**Crystals of two elements compared by effective electron mass and minimum direct gap**

The table lists effective electron mass and minimum direct gap for 16 crystals of two elements, all calculated at the LDA level with FLEUR MaX-R8.1. Relaxation of the structures was done separately, with rev-vdW-DF2, before the runs listed here.

```
crystal            electron mass (mₑ)  minimum direct gap (eV)
MoTe2 (P6_3/mmc)                0.484                    1.014
MoSe2 (P6_3/mmc)                0.551                    1.415
MoS2 (P6_3/mmc)                 0.593                    1.661
SiC (P-6m2)                     0.374                    1.807
GeI2 (CdI2 type)                0.268                    1.848
PbI2 (R-3m)                     0.316                    2.047
PbBr2 (R-3m)                    0.417                    2.311
TlF (P4/nmm)                    0.345                    2.743
SrO (P4/nmm)                    0.363                    3.114
SnCl2 (Pnma)                    0.798                    3.168
BaO (P4/nmm)                    0.404                    3.305
BN (P6_3/mmc)                   0.509                    3.389
BN (P-6m2)                      0.850                    4.264
BN (Fmm2)                       0.471                    4.355
BN (R3m)                        0.499                    4.527
MgCl2 (CdI2 type)               0.357                    5.087
```

The effective electron mass ranges from 0.268 mₑ for GeI2 to 0.850 mₑ for BN (P-6m2). For these entries, effective electron mass and minimum direct gap appear unrelated.